Listed are 15 crystals that contain fluorine together with their density and band gap. The values were calculated in SIESTA with WC. The mean atomic mass in the table is not a result of the calculations but follows directly from the chemical formula.

| crystal | structure | density (g/cm³) | mean atomic mass (u) | band gap (eV) |
|---|---|---|---|---|
| LiYF4 | I4_1/a | 3.97 | 29 | 8.0 |
| SrCaF4 | P4/mmm | 3.82 | 34 | 6.9 |
| CaClF | P4/nmm | 3.11 | 32 | 5.7 |
| HfPbO2F2 | R3m | 9.24 | 76 | 3.3 |
| ZrNF | half-Heusler | 5.97 | 41 | 3.1 |
| KBiF6 | P4_2/mcm | 4.15 | 45 | 2.4 |
| ZnPtF6 | R-3 | 6.34 | 47 | 2.1 |
| SrCuSeF | P4/nmm | 5.77 | 62 | 1.4 |
| BaCdPF | P4/nmm | 5.79 | 75 | 1.1 |
| Ag5Cl4F | I4/mmm | 5.76 | 70 | 0.3 |
| SnSbF | P-6m2 | 7.02 | 86 | 0.0 |
| Li4CuAsF3 | P6/mmm | 3.32 | 25 | 0.0 |
| MgHgF3 | cubic perovskite | 7.41 | 56 | 0.0 |
| Rb2KVF6 | Fm-3m | 3.60 | 37 | 0.0 |
| Ag2F3 | R-3c | 5.93 | 55 | 0.0 |

For most pairs of crystals in the table, the one with the higher density also has the higher mean atomic mass. The tendency does not hold for ZrNF and Ag5Cl4F. With a density of 5.97 g/cm³, ZrNF exceeds Ag5Cl4F (5.76 g/cm³) in this respect, but its mean atomic mass of 41 u is lower than that of Ag5Cl4F, which is 70 u. Although its atoms are heavier, Ag5Cl4F is the less dense of the two, because they take up more room: a volume per atom of 20.2 Å³ against 11.5 Å³ for ZrNF. ZnPtF6 is a further exception when compared with SrCuSeF. Its density is higher (6.34 g/cm³, compared with 5.77 g/cm³ for SrCuSeF), whereas its mean atomic mass is lower (47 u, compared with 62 u). SrCuSeF has heavier atoms than ZnPtF6 and is nevertheless less dense. The explanation lies in the space they occupy, with a volume per atom of 17.9 Å³ compared with 12.3 Å³. Of all entries, the density is highest for HfPbO2F2 and lowest for CaClF, the values being 9.24 g/cm³ and 3.11 g/cm³ respectively.